## Electron affinity and surface energy for a set of films with (11-20) faces that contain selenium

Here we list electron affinity and surface energy for 14 films with (11-20) faces that contain selenium. The calculations used PBEsol and were run in VASP 6.6.1.

```
crystal             crystal structure   film  electron affinity (eV)  surface energy (J/m²)
NaBiSeS(11-20)                    R3m  4.1 Å                    2.75                   0.32
Sn2TeSe(11-20)                   R-3m  8.7 Å                    4.03                   0.32
Zn3Te2Se(11-20)                  P3m1  8.4 Å                    3.60                   0.31
Mg2Zn2SeS3(11-20)                P3m1  5.9 Å                    3.30                   0.54
Hg5Se2S3(11-20)                   R3m  8.5 Å                    4.70                   0.18
ZnCd3Se2S2(11-20)                 R3m  6.2 Å                    4.08                   0.36
Sc2SeSO(11-20)                 P6_3mc  3.6 Å                    4.00                   0.73
Zn4Se3S(11-20)                    R3m  7.9 Å                    3.74                   0.41
BaTiSe3(11-20)                   P3m1  9.0 Å                    3.16                   0.07
MgZn4Se4S(11-20)                  R3m  6.0 Å                    3.61                   0.45
Ge2TeSe(11-20)                    R3m  8.1 Å                    4.15                   0.32
ZnSnTeSe(11-20)                   R3m  4.1 Å                    3.54                   0.12
Zn2Hg3Te4Se(11-20)                R3m  6.6 Å                    4.03                   0.19
Cd2HgSeS2(11-20)                 P3m1  8.4 Å                    4.55                   0.31
```

The electron affinity does not follow the surface energy in any clear way in these data. 3 crystals in the table contain mercury. Their mean electron affinity is 4.43 eV, against 3.63 eV for the rest.